Calculated values of volume per atom and minimum optical phonon frequency for 12 crystals of space group R3m that contain antimony follow. Method: PBE. Program: VASP.

```
crystal       volume per atom (Å³)  min. optical phonon at Γ (cm⁻¹)
TiPbSb2                     36.648                             22.9
In5SbAsP3                   28.969                             26.2
Ga2In3Sb2As3                29.899                             27.9
AlGa3InSb5                  31.354                             29.5
AlInBiSb                    34.889                             33.1
Al3In2SbAs4                 27.171                             33.3
BiSb7                       32.709                             37.8
Al2SbAs                     26.824                             59.8
NaSbSeS                     24.830                             62.1
InBSbP                      22.345                             64.7
AlSbPN                      18.840                            113.4
Zr2Co2SbP                   17.200                            122.7
```

A higher minimum optical phonon frequency mostly goes with a smaller volume per atom in this table. AlInBiSb has a higher minimum optical phonon frequency than In5SbAsP3 (33.1 cm⁻¹ against 26.2 cm⁻¹). Its volume per atom is nevertheless larger: 34.889 Å³ against 28.969 Å³. BiSb7 and Ga2In3Sb2As3 also go against the tendency. The minimum optical phonon frequency of BiSb7 is higher (37.8 cm⁻¹ vs. 27.9 cm⁻¹), but its volume per atom (32.709 Å³) is larger than that of Ga2In3Sb2As3 (29.899 Å³).

Not all crystals here are known to be makeable. Some exist only as calculated structures.